**Layer spacing, minimum direct gap, energy above the bulk and mean nearest-neighbour distance for a set of sheets that contain tungsten**

Here we look at 12 sheets that contain tungsten. For each one, the layer spacing, minimum direct gap, energy above the bulk and mean nearest-neighbour distance were calculated with PBE+D3(BJ), using the unnamed code.

| crystal | form | layer spacing (Å) | minimum direct gap (eV) | energy above the bulk (J/m²) | mean nearest-neighbour distance (Å) |
|---|---|---|---|---|---|
| W2TeS3 | 2 layers | 6.4246 | 0.769 | 0.649 | 2.4585 |
| W2SeS3 | 3 layers | 6.1781 | 0.896 | 0.605 | 2.4276 |
| WMoSe3S | 3 layers | 6.3323 | 0.932 | 0.599 | 2.4685 |
| WSeS | 5 layers | 6.2422 | 1.723 | 0.599 | 2.4524 |
| WMoTe4 | 2 layers | 6.8229 | 1.042 | 0.589 | 2.7399 |
| WS2 | 4 layers | 6.0536 | 1.683 | 0.582 | 2.4082 |
| W4SeS7 | 2 layers | 6.1172 | 1.687 | 0.576 | 2.4190 |
| WMo2S6 | 4 layers | 6.0204 | 0.905 | 0.575 | 2.4023 |
| W4MoS10 | 2 layers | 6.0543 | 1.597 | 0.568 | 2.4062 |
| WMoO4 | 2 layers | 5.0187 | 1.548 | 0.487 | 2.0304 |
| W4S3O5 | 2 layers | 5.8597 | 1.277 | 0.466 | 2.1253 |
| Cu2WS4 | 4 layers | 5.0795 | 1.538 | 0.403 | 2.2606 |

The layer spacing ranges from 5.0187 Å for WMoO4 up to 6.8229 Å for WMoTe4. As a rule, crystals with a larger layer spacing also have a larger mean nearest-neighbour distance, though there are exceptions. Compare W2TeS3 with WMoSe3S. Although W2TeS3 has the larger layer spacing of the two (6.4246 Å and 6.3323 Å), its mean nearest-neighbour distance of 2.4585 Å is smaller than the 2.4685 Å of WMoSe3S.